Here are calculated values for 20 crystals that contain sulfur, covering volume per atom and density, obtained with PBE+D3(BJ) using GPAW. The mean atomic mass column comes straight from the chemical formula rather than from the calculations.

<table>
<tr><th>crystal</th><th>volume per atom (Å³)</th><th>mean atomic mass (u)</th><th>density (g/cm³)</th></tr>
<tr><td>WTeS (P-6m2)</td><td>20.43</td><td>114.50</td><td>9.3</td></tr>
<tr><td>W2Se3S (P2_1/m)</td><td>19.25</td><td>106.11</td><td>9.2</td></tr>
<tr><td>Ta2TeSe2S (P3m1)</td><td>21.38</td><td>113.25</td><td>8.8</td></tr>
<tr><td>NbReTe2S2 (P-6m2)</td><td>19.84</td><td>99.74</td><td>8.3</td></tr>
<tr><td>VW3S8 (Pmm2)</td><td>17.11</td><td>71.58</td><td>6.9</td></tr>
<tr><td>Ta3NbS8 (Pmm2)</td><td>18.34</td><td>74.35</td><td>6.7</td></tr>
<tr><td>NbWS4 (Pmma)</td><td>18.03</td><td>67.50</td><td>6.2</td></tr>
<tr><td>Sn4Te3Se3S2 (P3m1)</td><td>26.24</td><td>96.56</td><td>6.1</td></tr>
<tr><td>Hf2TiSe2S4 (P-3m1)</td><td>21.33</td><td>76.78</td><td>6.0</td></tr>
<tr><td>WMo3S8 (P6_3/mmc)</td><td>17.30</td><td>60.68</td><td>5.8</td></tr>
<tr><td>Zr3V2Se8S2 (P3m1)</td><td>21.49</td><td>71.43</td><td>5.5</td></tr>
<tr><td>TiPtMo2S8 (P3m1)</td><td>17.70</td><td>57.61</td><td>5.4</td></tr>
<tr><td>Zr2Se3S (P-3m1)</td><td>23.41</td><td>75.24</td><td>5.3</td></tr>
<tr><td>In6Te2SeS3 (Cm)</td><td>29.42</td><td>93.27</td><td>5.3</td></tr>
<tr><td>CuSbS2 (Pnma)</td><td>20.15</td><td>62.36</td><td>5.1</td></tr>
<tr><td>Sn3Se2S4 (C2/m)</td><td>23.59</td><td>71.37</td><td>5.0</td></tr>
<tr><td>Al2Ga6Te3Se3S2 (Pm)</td><td>25.82</td><td>72.26</td><td>4.6</td></tr>
<tr><td>Ge2SeS3 (Cm)</td><td>25.93</td><td>53.40</td><td>3.4</td></tr>
<tr><td>Al8Te2Se3S3 (P3m1)</td><td>24.67</td><td>50.26</td><td>3.4</td></tr>
<tr><td>Al4SeS3 (P3m1)</td><td>22.16</td><td>35.38</td><td>2.7</td></tr>
</table>

- There is a general tendency for the mean atomic mass to be higher where the density is higher, with some exceptions.
- This does not hold for NbWS4 and In6Te2SeS3: the density of NbWS4 is higher (6.2 g/cm³ compared with 5.3 g/cm³), but its mean atomic mass is lower, 67.50 u against 93.27 u.
- Compared with NbWS4, the crystal In6Te2SeS3 has heavier atoms, yet it is less dense. This comes down to volume: In6Te2SeS3 has 29.42 Å³ per atom and NbWS4 has 18.03 Å³, and because density is mean atomic mass divided by volume per atom, the larger volume more than makes up for the heavier atoms.
- The density is highest for WTeS, at 9.3 g/cm³, and lowest for Al4SeS3, at 2.7 g/cm³.